Table of electron affinity, band gap and ionisation energy for films that contain indium

These are my HSE06 results from the unnamed code for 9 films that contain indium, listing the electron affinity, band gap and ionisation energy of each. The crystal structures come from a prior r2SCAN relaxation.

```
crystal             crystal structure    film  electron affinity (eV)  band gap (eV)  ionisation energy (eV)
AlGa2In2Sb5(11-20)                R3m   6.8 Å                   4.375           0.64                     5.0
In4CdSb4S(11-20)                  R3m   6.8 Å                   4.141           0.95                     5.1
AlGa2InSb4(11-20)                 R3m  11.0 Å                   3.881           1.08                     5.0
Al3InBAs5(11-20)                  R3m   5.9 Å                   4.410           0.61                     5.0
In6SbAs2P3(10-10)                P31m   6.5 Å                   4.029           1.51                     5.5
In3BiS6(010)                   P2_1/m   3.9 Å                   3.921           2.84                     6.8
Hf2InPt2Sb(110)                 I-42d   4.5 Å                   3.836           0.29                     4.1
In2CuAsSe2(100)                 I-4m2   8.4 Å                   4.363           0.80                     5.2
GaIn5N6(10-10)                   P31m  15.6 Å                   4.502           1.18                     5.7
```

I see a tendency for a larger band gap to come with a higher ionisation energy, with a few entries that don't follow it. I'd point to AlGa2InSb4(11-20) and In2CuAsSe2(100) as one exception. The band gap is 1.08 eV for AlGa2InSb4(11-20) and 0.80 eV for In2CuAsSe2(100), while the ionisation energy is 5.0 eV for AlGa2InSb4(11-20) and 5.2 eV for In2CuAsSe2(100), so the ionisation energy of AlGa2InSb4(11-20) is lower despite its larger band gap. The band gap ranges from 0.29 eV for Hf2InPt2Sb(110) up to 2.84 eV for In3BiS6(010).